Below are the volume per atom, formation energy and minimum direct gap of 13 crystals that contain titanium. Each value was computed with vdW-DF-cx in SIESTA 5.4.2.

| crystal | volume per atom (Å³) | formation energy (eV/atom) | minimum direct gap (eV) |
|---|---|---|---|
| BaSrTi2O6 (Amm2) | 12.3 | −3.513 | 2.21 |
| TiO2 (P2_1/c) | 9.6 | −3.324 | 2.22 |
| TiO2 (P6_222) | 19.4 | −3.212 | 3.56 |
| SrTi2PbO6 (P4/mmm) | 12.1 | −3.062 | 2.04 |
| ZrTiPb2O6 (I4mm) | 13.3 | −2.715 | 2.58 |
| ZrTiPb2O6 (R3m) | 13.4 | −2.644 | 2.64 |
| HfTi3N4Cl4 (Cmm2) | 17.4 | −1.996 | 0.80 |
| TiPtSi (half-Heusler) | 16.9 | −0.935 | 1.77 |
| RbTiCuN2 (P-4m2) | 16.5 | −0.849 | 1.32 |
| TiNiP2S6 (C2) | 19.0 | −0.625 | 0.36 |
| TiAl2Ru (F-43m) | 14.4 | −0.557 | 0.49 |
| TiSiC2 (P-4m2) | 11.8 | −0.148 | 0.31 |
| TiSiC2 (P6_3mc) | 11.8 | −0.124 | 1.21 |

Sorted by minimum direct gap, the crystals fall roughly into the reverse order by formation energy. A larger minimum direct gap usually comes with a lower formation energy. ZrTiPb2O6 (R3m) and BaSrTi2O6 run against this tendency. Although the minimum direct gap of ZrTiPb2O6 (R3m) is larger, 2.64 eV as against 2.21 eV, its formation energy (−2.644 eV/atom) is higher than that of BaSrTi2O6 (−3.513 eV/atom).